# A table of crystals that contain selenium with their density and band gap

For 8 crystals that contain selenium, the density and band gap were calculated with PBEsol, using the unnamed plane-wave code, and are collected in the table that follows.

| crystal | density (g/cm³) | band gap (eV) |
|---|---|---|
| K3NaTeSeO8 (P3m1) | 3.37 | 2.83 |
| Li2HgSiSe4 (I-4) | 4.85 | 1.95 |
| ScGeSe2I (I-4m2) | 4.55 | 0.86 |
| GaTlTeSe (Amm2) | 7.26 | 0.30 |
| In4Ag4Se7S (R3m) | 7.17 | 0.00 |
| VSe (WC type) | 7.22 | 0.00 |
| NiCuSeS (P3m1) | 5.83 | 0.00 |
| LaSe (rock salt) | 6.63 | 0.00 |

In most cases, the crystals whose band gap is larger are those whose density is lower. The tendency does not hold in every case. Compare GaTlTeSe and NiCuSeS: the former has the larger band gap (0.30 eV against 0.00 eV), but its density is higher (7.26 g/cm³ against 5.83 g/cm³).

The band gaps obtained with PBEsol usually fall below the measured values.